**Calculated lattice parameter a and density of crystals with the Heusler structure that contain iron**

For 12 crystals with the Heusler structure that contain iron, the lattice parameter a and density were calculated with PBEsol using VASP, and the results are collected in the following table.

```json
[
  {"crystal": "VBeFe2", "a (Å)": 5.4299, "density (g/cm³)": 7.12},
  {"crystal": "AlFe2Si", "a (Å)": 5.5522, "density (g/cm³)": 6.47},
  {"crystal": "Mn2FeCo", "a (Å)": 5.5776, "density (g/cm³)": 8.60},
  {"crystal": "ZrFe2C", "a (Å)": 5.5846, "density (g/cm³)": 8.20},
  {"crystal": "CrAlFe2", "a (Å)": 5.5960, "density (g/cm³)": 7.23},
  {"crystal": "VGaFe2", "a (Å)": 5.6445, "density (g/cm³)": 8.58},
  {"crystal": "Fe2ReSi", "a (Å)": 5.7125, "density (g/cm³)": 11.62},
  {"crystal": "GaFe2Ru", "a (Å)": 5.8275, "density (g/cm³)": 9.48},
  {"crystal": "VFe2Sn", "a (Å)": 5.9011, "density (g/cm³)": 9.09},
  {"crystal": "TiTaFe2", "a (Å)": 5.9460, "density (g/cm³)": 10.76},
  {"crystal": "ScTaFe2", "a (Å)": 6.0550, "density (g/cm³)": 10.10},
  {"crystal": "TmInFe2", "a (Å)": 6.3872, "density (g/cm³)": 10.08}
]
```

A tendency can be seen for the lattice parameter a to be larger in crystals whose density is higher. Compared with TmInFe2, Fe2ReSi has the higher density (11.62 g/cm³ against 10.08 g/cm³). Even so, its lattice parameter a is smaller: 5.7125 Å against 6.3872 Å.